Computed elastic constant C12, Young's modulus and elastic constant C11 of crystals that contain aluminium

This page collects 12 crystals that contain aluminium together with their elastic constant C12, Young's modulus and elastic constant C11, which we calculated with PBEsol using the unnamed plane-wave code.

| crystal | structure | C12 (GPa) | Young's modulus (GPa) | C11 (GPa) |
|---|---|---|---|---|
| Ta6AlNi | Pm-3 | 113 | 231.53 | 380.28 |
| ZrNb3Al2C2 | P3m1 | 92 | 281.00 | 315.98 |
| TiAlNiIr | P4mm | 138 | 206.50 | 302.76 |
| AlMo3 | P4/mmm | 176 | 208.37 | 299.86 |
| Zr2AlN | P6_3/mmc | 83 | 247.66 | 281.10 |
| Al3NiCuIr | P4mm | 140 | 234.98 | 265.53 |
| TiAlCuIr | F-43m | 181 | 156.65 | 223.45 |
| ZnAlSeN | R3m | 66 | 129.09 | 189.67 |
| TiNbAl5W | P4/mmm | 159 | 163.26 | 187.76 |
| Al2TeC | R3m | 35 | 83.83 | 134.20 |
| BaAl3Cu | I4mm | 20 | 91.71 | 114.91 |
| Al4Bi3Sb | I4mm | 30 | 39.76 | 64.10 |

Sorting the table by elastic constant C11 shows the Young's modulus mostly rising with it, so crystals with a higher elastic constant C11 usually have a higher Young's modulus. TiAlNiIr and Al3NiCuIr break the pattern: TiAlNiIr has the higher elastic constant C11 of the two (302.76 GPa versus 265.53 GPa), and still its Young's modulus (206.50 GPa) is lower than that of Al3NiCuIr (234.98 GPa). A further exception is found in Ta6AlNi and Zr2AlN, where Ta6AlNi has the higher elastic constant C11 of the two (380.28 GPa versus 281.10 GPa) while its Young's modulus (231.53 GPa) is lower than that of Zr2AlN (247.66 GPa). Averaged over the 3 crystals that contain nickel, the elastic constant C11 is 316.19 GPa, compared with 201.23 GPa for the rest. Looking at the elastic constant C11, the values span from 64.10 GPa for Al4Bi3Sb to 380.28 GPa for Ta6AlNi.